Below you'll find volume per atom and density for 10 crystals that contain iodine. These are calculated values (r2SCAN+D4, run in VASP 6.6.1).

```
crystal,volume per atom (Å³),density (g/cm³)
Cu2ICl (P-4m2),22.81,5.27
Au2ICl (P4mm),26.08,8.86
CuI (zinc blende),26.87,5.88
SbSeI (Pnma),32.43,5.59
NaI (rock salt),32.85,3.79
CaCdI4 (P2/m),38.87,4.70
CsCaIBr2 (Pmma),39.97,3.82
Cs2IBr (P4/mmm),44.00,4.46
RbI (rock salt),49.91,3.53
CsRbIBr (P4/mmm),50.45,3.50
```

At the top end for density is Au2ICl with 8.86 g/cm³. At the bottom is CsRbIBr with 3.50 g/cm³. As a rule, a larger volume per atom goes along with a lower density in this table, though it doesn't hold for every pair. One exception is CuI compared with Cu2ICl: the volume per atom of CuI is larger (26.87 Å³ against 22.81 Å³), but its density is higher, at 5.88 g/cm³ against 5.27 g/cm³. For CuI the volume per atom is larger than for Cu2ICl, but the mean atomic mass is higher as well (95 u against 72 u). Density is the ratio of the two, and here the mass wins, so CuI ends up denser. Split the table by whether the crystals contain bromine: the 3 that do average 3.93 g/cm³ in density, the others 5.37 g/cm³.